For 7 point defects in crystals that contain phosphorus I computed distance to the site's neighbours and change in volume per atom at the GFN1-xTB level in tblite. The table gives the values.

```
crystal	crystal structure	defect	mean distance to neighbours (Å)	change in volume (%)
B3PN2	P3m1	C-doped, cell of 24 atoms	1.64	-0.46
Al2Ga3As4P	R3m	6.25% S	2.47	0.91
Al4AsP3	Amm2	Mg-doped, −1.2% biaxial strain in the (001) plane, cell of 32 atoms	2.49	0.83
Al2InP3	P3m1	Zn-doped, cell of 24 atoms	2.56	1.19
Al3As2P	P3m1	Ge-doped, cell of 24 atoms	2.59	1.39
AlGaInP3	P3m1	Cd-doped, +1% biaxial strain in the (0001) plane, cell of 24 atoms	2.64	1.14
Ga2In3P5	I-4m2	20% Te	2.80	9.04
```

The distance to the site's neighbours and the change in volume per atom tend to rise together: a larger distance to the site's neighbours usually comes with a larger change in volume per atom. This does not hold for Mg-doped Al4AsP3 and Al2Ga3As4P with 6.25% S. Although Mg-doped Al4AsP3 has the larger distance to the site's neighbours (2.49 Å against 2.47 Å), its change in volume per atom of 0.83 % is smaller than that of Al2Ga3As4P with 6.25% S, 0.91 %.

I separated the 3 crystals that contain indium from the rest. Their mean change in volume per atom is 3.79 %, that of the rest 0.67 %. The largest change in volume per atom in the table belongs to Ga2In3P5 with 20% Te (9.04 %), the smallest to C-doped B3PN2 (-0.46 %).